Table of energy above the bulk, mean nearest-neighbour distance and minimum direct gap for single layers

For 13 single layers, energy above the bulk, mean nearest-neighbour distance and minimum direct gap were calculated with PBE+D3(BJ) in the unnamed code and are tabulated below.

<table>
<tr><th>crystal</th><th>energy above the bulk (J/m²)</th><th>mean nearest-neighbour distance (Å)</th><th>minimum direct gap (eV)</th></tr>
<tr><td>WMoSe4</td><td>0.57</td><td>2.532</td><td>1.53</td></tr>
<tr><td>ZrGeTe4</td><td>0.54</td><td>2.741</td><td>0.70</td></tr>
<tr><td>As2Se3</td><td>0.50</td><td>2.525</td><td>0.93</td></tr>
<tr><td>TiAsCl</td><td>0.43</td><td>2.508</td><td>0.91</td></tr>
<tr><td>Zr3Hf2S10</td><td>0.40</td><td>2.552</td><td>1.13</td></tr>
<tr><td>Sb4Se3S3</td><td>0.32</td><td>2.725</td><td>0.83</td></tr>
<tr><td>Au2SO4</td><td>0.31</td><td>1.660</td><td>2.09</td></tr>
<tr><td>CrTeO6</td><td>0.29</td><td>1.725</td><td>1.26</td></tr>
<tr><td>NbI2O</td><td>0.29</td><td>2.344</td><td>0.86</td></tr>
<tr><td>Ga2SeS</td><td>0.27</td><td>2.379</td><td>2.32</td></tr>
<tr><td>In2Se3</td><td>0.23</td><td>2.613</td><td>1.33</td></tr>
<tr><td>CaPb3I8</td><td>0.20</td><td>3.181</td><td>3.19</td></tr>
<tr><td>LuYCl6</td><td>0.16</td><td>2.604</td><td>5.08</td></tr>
</table>

Sorting by the mean nearest-neighbour distance gives no clear trend in the minimum direct gap. Of all entries, CaPb3I8 has the largest mean nearest-neighbour distance, at 3.181 Å, and Au2SO4 the smallest, at 1.660 Å. The mean nearest-neighbour distance of In2Se3 (2.613 Å) is close to that of LuYCl6 (2.604 Å), while the minimum direct gaps differ clearly (1.33 eV and 5.08 eV).